**Formation energy and volume per atom, calculated for crystals of space group P6/mmm**

For 8 crystals of space group P6/mmm, formation energy and volume per atom were calculated with MACE-MPA-0 in MACE, and the table gives the results. The mean atomic mass is not a calculated result but follows from the formula.

```
crystal   formation energy (eV/atom)  mean atomic mass (u)  volume per atom (Å³)
KIn9Ni2                        -0.13                  99.2                 24.88
MgGa6Co6                       -0.21                  61.2                 13.20
CrMoB4                         -0.31                  31.9                  8.20
SrGe2                          -0.44                  77.6                 26.67
ScP2                           -0.51                  35.6                 16.66
YB2                            -0.58                  36.8                 11.95
YPt5                           -0.68                 177.4                 18.42
YP2                            -0.72                  50.3                 18.57
```

Volume per atom ranges from 8.20 Å³ for CrMoB4 to 26.67 Å³ for SrGe2. As a rule, though not in every case, the crystals with a higher mean atomic mass also have a larger volume per atom. YPt5 and SrGe2 go against this tendency. The mean atomic mass of YPt5 is 177.4 u and that of SrGe2 is 77.6 u, but the volume per atom of YPt5, 18.42 Å³, is smaller than that of SrGe2, 26.67 Å³.